The table lists band gap and mean nearest-neighbour distance for 8 crystals that contain lithium, all calculated with PBE in ABINIT 10.8.3.

| crystal | structure | band gap (eV) | mean nearest-neighbour distance (Å) |
|---|---|---|---|
| LiPd3 | Cu3Au type | 0.00 | 2.748 |
| Li2AuSb | F-43m | 0.00 | 2.862 |
| Li2ScSbS4 | C2/m | 1.19 | 2.642 |
| Li2HgI4 | P-42m | 1.63 | 2.803 |
| Li2S | antifluorite | 3.40 | 2.471 |
| LiAsO3 | R-3 | 3.47 | 1.881 |
| Li4BrCl3 | R-3m | 5.03 | 2.611 |
| Li3PO4 | Pmn2_1 | 5.86 | 1.708 |

The largest mean nearest-neighbour distance in the table is that of Li2AuSb (2.862 Å), the smallest that of Li3PO4 (1.708 Å). The mean nearest-neighbour distance broadly runs against the band gap: a larger band gap usually comes with a smaller mean nearest-neighbour distance. Against the trend, Li2HgI4 has a mean nearest-neighbour distance of 2.803 Å, larger than the 2.748 Å of LiPd3, even though its band gap of 1.63 eV is larger than the 0.00 eV of LiPd3.